Effective electron mass and band gap across crystals that contain phosphorus

Below are 8 crystals that contain phosphorus. The effective electron mass and band gap shown for them are PBE results from ABINIT. Band gaps calculated with PBE are usually smaller than measured ones.

```
crystal           electron mass (mₑ)  band gap (eV)
Al2Ga3In3P8 (C2)               0.116           1.35
Ga2AsP (Cm)                    0.054           0.80
AlGaBP3 (Pm)                   0.483           0.89
GaIn3P4 (Cm)                   0.055           0.48
GaInP2 (Pmc2_1)                0.073           0.82
Ga4B3P7 (Cm)                   0.341           0.65
Li3PSe2S2 (Fmm2)               0.647           1.79
GaPO4 (P3_121)                 0.516           4.41
```

Now compare the effective electron mass with the band gap. Crystals whose effective electron mass is larger mostly have a larger band gap too. This is a tendency, not a strict rule. Compare Ga4B3P7 with GaInP2. The effective electron mass is 0.341 mₑ for Ga4B3P7 and 0.073 mₑ for GaInP2. The band gap is 0.65 eV for Ga4B3P7 and 0.82 eV for GaInP2. So here the trend breaks, since the band gap of Ga4B3P7 is smaller.

In the table, Li3PSe2S2 has the largest effective electron mass. That value is 0.647 mₑ. At the other end sits Ga2AsP, with 0.054 mₑ. 3 of the crystals contain indium. Their average effective electron mass comes to 0.081 mₑ. The other crystals average 0.408 mₑ.